Using GPAW and r2SCAN, the maximum atomic spin moment and formation energy were calculated for 18 crystals that contain iron. The results are tabulated below.

```
crystal,structure,max. spin moment of an atom (μB),formation energy (eV/atom)
La2AlFeO6,P4/mmm,4.092,-3.1169
Ca2Fe2BrClO4,Cm,4.046,-2.2460
CaFeBrO2,C2/m,4.047,-2.2039
TaVFe2O8,Amm2,4.111,-2.2003
TiFeBi2O6,Amm2,3.502,-1.8400
CdFe2O4,I4_1/amd,4.056,-1.4992
FeRuBi2O6,Cm,4.011,-1.1810
Ti2FeCoSb2,R3m,1.818,-0.5029
AlGaFe2Co4,P4/mmm,2.926,-0.3411
LiFeSb,P4/nmm,2.858,-0.2531
Fe3Pd3Pt2,P-4m2,3.292,-0.2021
FePd3,Cu3Au type,3.474,-0.1631
FeCo3Ge,Cmcm,2.999,-0.1555
ZnFe5,Cmmm,2.808,0.0105
MnFe7,Fm-3m,3.422,0.1163
Fe7Ru,Fm-3m,2.982,0.1394
FeSnPb,Ima2,2.845,0.2249
Tl3Fe,P4_2/mnm,2.874,0.2713
```

Crystals with a larger maximum atomic spin moment tend to have a lower formation energy, although the trend is not without exceptions. A case that does not fit is the comparison of MnFe7 (maximum atomic spin moment 3.422 μB, formation energy 0.1163 eV/atom) with Ti2FeCoSb2 (maximum atomic spin moment 1.818 μB, formation energy -0.5029 eV/atom), where the larger maximum atomic spin moment is accompanied by a higher formation energy.

Splitting the table by whether the crystals contain oxygen gives mean formation energies of -2.0410 eV/atom for those 7 and -0.0778 eV/atom for the rest. Although their maximum atomic spin moments are almost equal, at 4.092 μB and 4.056 μB, La2AlFeO6 and CdFe2O4 differ markedly in formation energy: -3.1169 eV/atom against -1.4992 eV/atom. Among the crystals listed, Tl3Fe has the highest formation energy, at 0.2713 eV/atom, while La2AlFeO6 has the lowest, at -3.1169 eV/atom. Calculations of this type leave open whether all of these crystals can be made, and a number of them exist only on paper.